## The density of states near the Fermi level and formation energy of crystals that contain titanium

For 12 crystals that contain titanium, the table gives the density of states near the Fermi level and formation energy as calculated with PBE in CP2K. No calculation is needed for the mean atomic mass, which follows from the formula.

```
crystal,structure,DOS within 0.2 eV of the Fermi level (states/eV per atom),mean atomic mass (u),formation energy (eV/atom)
La2TiCoO6,Fm-3m,0.462,48,-2.727
ZrTiN2,P-6m2,0.285,42,-1.662
TiNbInC,P-6m2,0.370,67,-0.612
Ti3Ge3S2O2,C2,0.638,46,-0.971
TiTaW,P3m1,1.272,138,0.317
TiNbNi2Si4,P2/m,0.549,46,-0.439
HfTiNb2N4,Pmm2,0.440,59,-1.490
Ti2NiMo3,Cm,1.149,74,0.094
Ti7Nb2,P-6m2,1.284,58,0.032
HfTiN2,P-3m1,0.411,64,-1.504
TiMo3,P4/mmm,0.799,84,-0.100
ZrTiSi2,Pmmn,0.421,49,-0.572
```

In the table, the highest formation energy belongs to TiTaW (0.317 eV/atom) and the lowest formation energy to La2TiCoO6 (-2.727 eV/atom). As a tendency, crystals whose formation energy is higher also have a higher density of states near the Fermi level. The tendency does not hold for TiNbInC and La2TiCoO6: the formation energy of TiNbInC is higher (-0.612 eV/atom against -2.727 eV/atom), but its density of states near the Fermi level, 0.370 states/eV per atom, is lower than that of La2TiCoO6, 0.462 states/eV per atom. The 3 crystals that contain nitrogen have a mean formation energy of -1.552 eV/atom, the others one of -0.553 eV/atom.